For 12 crystals that contain germanium, I calculated the volume per atom and density of states near the Fermi level with PBEsol, using VASP. The values are collected below. The mean atomic mass follows from the formula alone and was not calculated.

```
crystal,mean atomic mass (u),volume per atom (Å³),DOS within 0.2 eV of the Fermi level (states/eV per atom)
NiPd3Ge4 (Pm),83.56,15.18,0.284
Pd5PtGe3 (Amm2),105.01,14.85,0.238
Si3Ge3PbC (P3m1),65.17,20.46,0.126
LaRuGe3 (I4mm),91.57,19.47,0.384
Si2Ge2C (R3m),42.69,16.94,0.151
GeSn4C3 (P-4m2),72.94,18.58,0.178
Sc2CoGeN4 (P-6m2),34.69,11.97,0.467
BaMnGe2 (I4/mmm),84.38,23.03,0.722
HfSiGe (F222),93.07,16.45,0.315
HfSi3Ge2C2 (Pm),54.00,15.91,0.150
CoAuSiGe (Pmn2_1),89.15,14.52,0.374
Sr2Cu2SiGe (Pmm2),67.17,22.37,0.574
```

At the upper end of the volume per atom values is BaMnGe2 with 23.03 Å³. At the lower end is Sc2CoGeN4 with 11.97 Å³. The density of states near the Fermi level and the volume per atom vary largely independently of each other in these data.